For 11 crystals of space group I4_1md, the table lists formation energy and band gap as calculated at the r2SCAN level in VASP. The mean atomic mass is not a calculated result but follows directly from the formula.

| crystal | mean atomic mass (u) | formation energy (eV/atom) | band gap (eV) |
|---|---|---|---|
| Ti4CO | 36.6 | -1.4156 | 0.00 |
| LaPtSi | 120.7 | -1.2630 | 0.00 |
| LuAuSeS | 120.7 | -1.1918 | 0.00 |
| YRhAs | 88.9 | -1.2391 | 0.00 |
| TiVO4 | 27.1 | -2.9924 | 0.00 |
| CaCuAs | 59.5 | -0.8842 | 0.00 |
| HfWO4 | 71.1 | -2.8164 | 0.00 |
| NbVO4 | 34.6 | -2.8681 | 0.34 |
| In2Te3 | 122.5 | -0.4351 | 1.62 |
| In2TeS2 | 84.3 | -0.6483 | 1.99 |
| NaLuSeS | 77.2 | -1.9681 | 2.31 |

In2Te3 has the highest formation energy in the table, at -0.4351 eV/atom, and TiVO4 the lowest, at -2.9924 eV/atom. Crystals with a higher formation energy mostly have a higher mean atomic mass as well. The tendency does not hold for CaCuAs and LaPtSi. Although CaCuAs has the higher formation energy, -0.8842 eV/atom compared with -1.2630 eV/atom, its mean atomic mass of 59.5 u is lower than the 120.7 u of LaPtSi.